### Computed density, lattice parameter a and maximum zone-centre phonon frequency without LO shift of crystals of space group P-6m2 that contain tellurium

This file holds density, lattice parameter a and maximum zone-centre phonon frequency without LO shift for 7 crystals of space group P-6m2 that contain tellurium. The values come from optB88-vdW calculations run in CP2K. Note on mean atomic mass: it is derived from the formula alone.

| crystal | density (g/cm³) | mean atomic mass (u) | a (Å) | max. phonon at Γ, no LO shift (cm⁻¹) |
|---|---|---|---|---|
| NbWTe4 | 7.8 | 131.2 | 3.678 | 245 |
| WSn3Te8 | 6.8 | 130.1 | 4.024 | 174 |
| TiMo3Te8 | 6.7 | 113.0 | 3.668 | 271 |
| TiWTe2S2 | 6.7 | 91.8 | 3.404 | 387 |
| ZrWTe2S2 | 7.0 | 99.1 | 3.380 | 390 |
| WMoTe2Se2 | 8.0 | 115.5 | 3.463 | 280 |
| WMoTe4 | 8.0 | 131.7 | 3.615 | 272 |

The largest lattice parameter a belongs to WSn3Te8 (4.024 Å). The smallest lattice parameter a belongs to ZrWTe2S2 (3.380 Å). Sorted by maximum zone-centre phonon frequency without LO shift, the crystals are in exactly the reverse order of their lattice parameter a. There are no exceptions.